## Net spin moments per atom of crystals of space group Pm-3m

For this exercise I calculated the net spin moments per atom of 15 crystals of space group Pm-3m with r2SCAN, running VASP 6.6.1, and collected the results in the table below. I took crystal structures that had already been relaxed with PBEsol. The formula alone fixes the mean atomic mass, so this column does not depend on the calculations.

```
crystal  net moment per atom (μB)  mean atomic mass (u)
MnCd3O4                     0.000                 57.02
CeB6                        0.140                 29.28
Hf3CrN4                     0.419                 80.44
Co3NiH4                     0.567                 29.94
HfCr3N4                     1.086                 48.81
MnNi2Sb                     1.111                 73.52
GaFe3N                      1.197                 50.25
GaFe3B                      1.208                 49.61
GaFe3P                      1.229                 53.65
Co4N                        1.341                 49.95
Mn3GeC                      1.540                 49.89
Fe3NiP                      1.639                 51.44
Fe3NiC                      1.677                 47.65
Fe4N                        2.121                 47.48
Mn4N                        2.160                 46.75
```

The net spin moment per atom and mean atomic mass columns show no clear relation to each other. If I take only the 6 crystals that contain iron, the mean net spin moment per atom is 1.512 μB. Without them it is 0.929 μB. The largest net spin moment per atom in the table belongs to Mn4N (2.160 μB), the smallest to MnCd3O4 (0.000 μB).